Calculated maximum instantaneous d-shell moment and maximum lasting d-shell moment across crystals of space group P4/nmm

Using PBEsol+DMFT in w2dynamics 1.1.5 on the bands of Quantum ESPRESSO 7.5, we calculated the maximum instantaneous d-shell moment and maximum lasting d-shell moment of 11 crystals of space group P4/nmm, and the results are listed below. Before these calculations, the crystal structures were relaxed with PBEsol. DMFT describes the paramagnet at 600 K.

| crystal | max. instantaneous moment of a d shell (μB) | max. lasting moment of a d shell (μB) |
|---|---|---|
| LaNiPO | 1.01 | 0.052 |
| CoNiPd4 | 2.02 | 1.886 |
| CsVSb | 2.29 | 1.297 |
| LaMnPO | 2.36 | 1.452 |
| FeCoPtMo | 2.68 | 2.351 |
| ZnFe2Co4Si | 2.72 | 2.507 |
| TiMnCo4Sn2 | 3.70 | 3.552 |
| TiMnCo4Pb2 | 3.77 | 3.636 |
| RbMnBi | 4.01 | 3.932 |
| KMnSb | 4.70 | 4.666 |
| CsMnSb | 4.71 | 4.677 |

The largest maximum instantaneous d-shell moment in the table belongs to CsMnSb (4.71 μB). The smallest maximum instantaneous d-shell moment belongs to LaNiPO (1.01 μB). A larger maximum instantaneous d-shell moment mostly comes with a larger maximum lasting d-shell moment in this table, though not in every case. Exceptions exist. Take CsVSb: its maximum instantaneous d-shell moment, 2.29 μB, is larger than that of CoNiPd4, 2.02 μB. Yet its maximum lasting d-shell moment, 1.297 μB, is smaller than that of CoNiPd4, 1.886 μB. Of the crystals listed, 6 contain manganese. Their mean maximum instantaneous d-shell moment is 3.88 μB, while the others have a mean of 2.14 μB. These results do not show which of the crystals can be made, and some of them have only ever existed on paper.